**Poisson's ratio, mean nearest-neighbour distance and longitudinal speed of sound of crystals that contain iridium from calculation**

We calculate the Poisson's ratio, mean nearest-neighbour distance and longitudinal speed of sound of 8 crystals that contain iridium with PBEsol, using the unnamed plane-wave code, and collect the results in the table below.

```
crystal        structure  Poisson's ratio  mean nearest-neighbour distance (Å)  longitudinal speed of sound (km/s)
IrW                 Pmma             0.26                                 2.71                                5.48
NiIrSn4           P4/mmm             0.34                                 2.70                                4.09
Ir3Ru3W2           P-6m2             0.25                                 2.69                                6.02
ZnGaCuIr           I-4m2             0.36                                 2.63                                4.65
Ti2Al2RhIrRu2       I4mm             0.29                                 2.60                                6.26
IrW7                Pm-3             0.30                                 2.57                                5.20
Ir3Ge             I4/mcm             0.32                                 2.52                                5.01
LiCoIrSi            R-3m             0.26                                 2.36                                5.95
```

The longitudinal speed of sound ranges from 4.09 km/s for NiIrSn4 up to 6.26 km/s for Ti2Al2RhIrRu2. In general, a higher longitudinal speed of sound goes with a lower Poisson's ratio in this table. The tendency breaks for Ti2Al2RhIrRu2 and IrW. With 6.26 km/s against 5.48 km/s, the longitudinal speed of sound of Ti2Al2RhIrRu2 is higher, yet its Poisson's ratio (0.29) is higher than that of IrW (0.26).

These calculations do not tell us whether all of these crystals can be made. Some of them exist only on paper.